Mean nearest-neighbour distance and surface energy computed for films that contain nitrogen

We collect here the mean nearest-neighbour distance and surface energy of 14 films that contain nitrogen. Each value was computed with PET-MAD-S 1.6 using UPET 0.3.1.

\begin{tabular}{lrrrr}
\hline
crystal & crystal structure & film & mean nearest-neighbour distance (Å) & surface energy (J/m²) \\
\hline
MgSiN2(100) & Pna2\_1 & 8.0 Å & 1.760 & 2.022 \\
Mg2SiSnN4(100) & I-4 & 9.5 Å & 1.857 & 3.140 \\
AlGa4N5(100) & I-4 & 14.1 Å & 1.878 & 3.697 \\
InAlN2(11-20) & R3m & 9.9 Å & 1.916 & 1.539 \\
VN(11-20) & P6\_3/mmc & 4.1 Å & 1.936 & 3.159 \\
Nb2CN(11-20) & P3m1 & 5.0 Å & 2.019 & 1.748 \\
Sc3Al2N5(100) & C2/m & 10.4 Å & 2.021 & 2.156 \\
Ti4CN(100) & I-4m2 & 4.2 Å & 2.052 & 2.156 \\
TiMoN(100) & I-4m2 & 6.4 Å & 2.052 & 2.231 \\
Si3As3N(0001) & P6\_3/m & 3.8 Å & 2.062 & 0.095 \\
ZrTiN2(11-20) & R-3m & 7.8 Å & 2.081 & 2.885 \\
Nb2N(11-20) & P-31m & 5.2 Å & 2.087 & 2.933 \\
TaN(11-20) & WC type & 7.4 Å & 2.138 & 3.327 \\
ZrHfN2(11-20) & P-6m2 & 6.3 Å & 2.148 & 2.648 \\
\hline
\end{tabular}

The surface energy varies without a clear dependence on the mean nearest-neighbour distance. Of the crystals listed, AlGa4N5(100) has the highest surface energy, at 3.697 J/m². The lowest surface energy belongs to Si3As3N(0001), at 0.095 J/m².